The following table holds band gap and effective electron mass of 7 crystals that contain zirconium, as computed with LDA in SIESTA 5.4.2. The structures come from an earlier relaxation with r2SCAN, a different method from the one used here. The mean atomic mass is not a calculated result. It follows directly from the formula.

```json
[
  {"crystal": "ZrHf2SiO8 (P-42m)", "band gap (eV)": 3.7, "mean atomic mass (u)": 50, "electron mass (mₑ)": 2.086},
  {"crystal": "Zr3Si3N8 (R3)", "band gap (eV)": 2.3, "mean atomic mass (u)": 34, "electron mass (mₑ)": 0.971},
  {"crystal": "SrZrO3 (Pnma)", "band gap (eV)": 3.6, "mean atomic mass (u)": 45, "electron mass (mₑ)": 0.663},
  {"crystal": "BaSrZr2O6 (Imm2)", "band gap (eV)": 3.3, "mean atomic mass (u)": 50, "electron mass (mₑ)": 0.625},
  {"crystal": "ZrHfSn2O8 (P2)", "band gap (eV)": 2.9, "mean atomic mass (u)": 53, "electron mass (mₑ)": 0.404},
  {"crystal": "MgZrO3 (cubic perovskite)", "band gap (eV)": 0.7, "mean atomic mass (u)": 33, "electron mass (mₑ)": 0.236},
  {"crystal": "ZrSiC2 (P6_3mc)", "band gap (eV)": 0.7, "mean atomic mass (u)": 36, "electron mass (mₑ)": 0.214}
]
```

The band gap and the effective electron mass tend to rise together here: a larger band gap usually comes with a larger effective electron mass. Compare BaSrZr2O6 with Zr3Si3N8: the band gap of BaSrZr2O6 is larger (3.3 eV against 2.3 eV), and still its effective electron mass is smaller, at 0.625 mₑ against 0.971 mₑ.

Some of these crystals exist only on paper, and calculations like these do not show which of them can be made.